## Computed mean nearest-neighbour distance and density of states near the Fermi level for crystals of the NiAs type that contain carbon

For 6 crystals of the NiAs type that contain carbon, the mean nearest-neighbour distance and density of states near the Fermi level were calculated in CP2K with PBE, and the table collects the results.

```
crystal  mean nearest-neighbour distance (Å)  DOS within 0.2 eV of the Fermi level (states/eV per atom)
SiC                                    2.035                                                      0.113
MoC                                    2.206                                                      0.387
WC                                     2.208                                                      0.288
NbC                                    2.248                                                      0.484
HfC                                    2.357                                                      0.221
ZrC                                    2.361                                                      0.288
```

The lowest density of states near the Fermi level in the table belonged to SiC (0.113 states/eV per atom), the highest to NbC (0.484 states/eV per atom). No clear relation between mean nearest-neighbour distance and density of states near the Fermi level showed up in this table.